We calculated the substitution energy and density of states near the Fermi level of 8 point defects in crystals that contain boron with r2SCAN, using VASP. The table collects the results.

```
crystal  crystal structure                      defect  substitution energy (eV)  DOS within 0.4 eV of the Fermi level (states/eV per atom)
LuOs3B2             P6/mmm  Pt-doped, cell of 36 atoms                      -0.8                                                      0.520
Fe6Ge2B              P-62m  Si-doped, cell of 27 atoms                      -0.7                                                      0.448
V5SiB2              I4/mcm   C-doped, cell of 32 atoms                       0.4                                                      0.390
CdSnB4                Pmmm  Al-doped, cell of 24 atoms                      -0.6                                                      0.253
MnB2                P6/mmm  Cu-doped, cell of 24 atoms                       2.6                                                      0.193
HfB2                P6/mmm   O-doped, cell of 24 atoms                       1.9                                                      0.158
HfTiB4              P6/mmm  Nb-doped, cell of 24 atoms                       0.8                                                      0.155
LaB6                 Pm-3m  Hf-doped, cell of 28 atoms                       4.4                                                      0.131
```

The density of states near the Fermi level ranges from 0.131 states/eV per atom for Hf-doped LaB6 up to 0.520 states/eV per atom for Pt-doped LuOs3B2. Crystals with a higher substitution energy mostly have a lower density of states near the Fermi level. Nb-doped HfTiB4 and Cu-doped MnB2 are one counterexample. The substitution energy of Cu-doped MnB2 (2.6 eV) is higher than that of Nb-doped HfTiB4 (0.8 eV), but the density of states near the Fermi level of Cu-doped MnB2 (0.193 states/eV per atom) is higher than that of Nb-doped HfTiB4 (0.155 states/eV per atom). These are neutral defects. Atoms removed or added are exchanged with the pure elements.